### Data for crystals that contain gold: longitudinal speed of sound, elastic constant C13 and product of resistivity and mean free path

The 10 crystals that contain gold below are listed with their longitudinal speed of sound, elastic constant C13 and product of resistivity and mean free path, computed by PBEsol in the unnamed code.

```
crystal,structure,longitudinal speed of sound (km/s),C13 (GPa),resistivity × mean free path (×10⁻¹⁶ Ω m²)
AuPt,R-3m,3.84,176,8.089
Cu2AgAu,I4/mmm,4.02,149,8.179
CuAuPd2,P3m1,4.38,134,8.685
InAu2Pd,P3m1,3.40,133,11.073
GaAg2Au,P-6m2,3.69,93,11.191
InAuPd2Sn,P3m1,3.91,89,11.362
CoAuSn2,P-3m1,4.13,81,10.154
SrGa2Au3,P6/mmm,3.39,80,13.600
CuAuPdSn2,P3m1,3.54,79,13.112
InAu2Sn,P-6m2,3.20,71,12.330
```

Of the crystals listed, SrGa2Au3 has the largest product of resistivity and mean free path (13.600 ×10⁻¹⁶ Ω m²) and AuPt the smallest (8.089 ×10⁻¹⁶ Ω m²). A higher elastic constant C13 mostly goes with a smaller product of resistivity and mean free path in these crystals. Counter to this, GaAg2Au combines a higher elastic constant C13 than CoAuSn2 (93 GPa against 81 GPa) with a larger product of resistivity and mean free path (11.191 ×10⁻¹⁶ Ω m² against 10.154 ×10⁻¹⁶ Ω m²).